**Calculated mean nearest-neighbour distance, density and formation energy for crystals that contain magnesium**

We calculate the mean nearest-neighbour distance, density and formation energy of 10 crystals that contain magnesium with PET-OMat-S+D3(BJ) in UPET 0.3.1 and collect the values in the table below. We obtain the mean atomic mass from the formula, not from the calculations.

```
crystal	structure	mean nearest-neighbour distance (Å)	mean atomic mass (u)	density (g/cm³)	formation energy (eV/atom)
MgSn2Br6	P-31m	2.76	82.3	4.400	-1.23
MgGeSb2	I-42d	2.69	85.1	4.540	0.01
MgZnSe2	R-3m	2.67	61.9	5.318	-0.84
MgPbBr2Cl2	Cm	2.65	77.0	4.485	-1.59
MgSe	wurtzite	2.56	51.6	3.315	-1.23
MgZnCd2Se4	P3m1	2.55	78.8	4.950	-0.73
MgCdCl4	P2/m	2.54	46.4	3.247	-1.74
Y2MgS4	spinel	2.54	47.2	3.258	-2.03
MgMnSe2	Cm	2.52	59.3	3.905	-0.81
MgZnSi2As4	I-4	2.40	55.7	4.147	-0.19
```

The mean nearest-neighbour distance peaks at 2.76 Å for MgSn2Br6 and bottoms out at 2.40 Å for MgZnSi2As4. In most pairs of crystals, the one with the higher mean atomic mass also has the larger mean nearest-neighbour distance.

Compare MgZnSi2As4 with MgCdCl4: MgZnSi2As4 has the higher mean atomic mass (55.7 u versus 46.4 u) but the smaller mean nearest-neighbour distance (2.40 Å versus 2.54 Å). Likewise, MgZnCd2Se4 shows a higher mean atomic mass than MgZnSe2 (78.8 u versus 61.9 u) and still has a mean nearest-neighbour distance (2.55 Å) that is smaller than that of MgZnSe2 (2.67 Å).